Results for films that contain copper: band gap, surface energy and electron affinity

For 6 films that contain copper, the band gap, surface energy and electron affinity were calculated with PBE using VASP, and the results are given below.

```
crystal         crystal structure   film  band gap (eV)  surface energy (J/m²)  electron affinity (eV)
CuScO2(11-20)            P6_3/mmc  6.5 Å           2.27                  0.908                   2.223
CuCl(11-20)              wurtzite  7.7 Å           1.44                 -0.004                   3.624
GaCuTe2(11-20)               R-3m  4.0 Å           1.30                  0.064                   3.853
ScCuS2(11-20)                P3m1  5.6 Å           0.96                  0.653                   4.000
InCuO2(11-20)            P6_3/mmc  8.4 Å           0.21                  0.810                   4.410
CuBiSCl2(100)                Cmcm  6.0 Å           1.37                  0.245                   4.494
```

Of all entries, CuScO2(11-20) has the largest band gap, 2.27 eV, and InCuO2(11-20) the smallest, 0.21 eV. Most crystals with a larger electron affinity show a smaller band gap, although the pattern is not strict. The tendency does not hold for CuBiSCl2(100) and ScCuS2(11-20). With 4.494 eV against 4.000 eV, CuBiSCl2(100) leads in electron affinity, while its band gap of 1.37 eV is larger than the 0.96 eV of ScCuS2(11-20).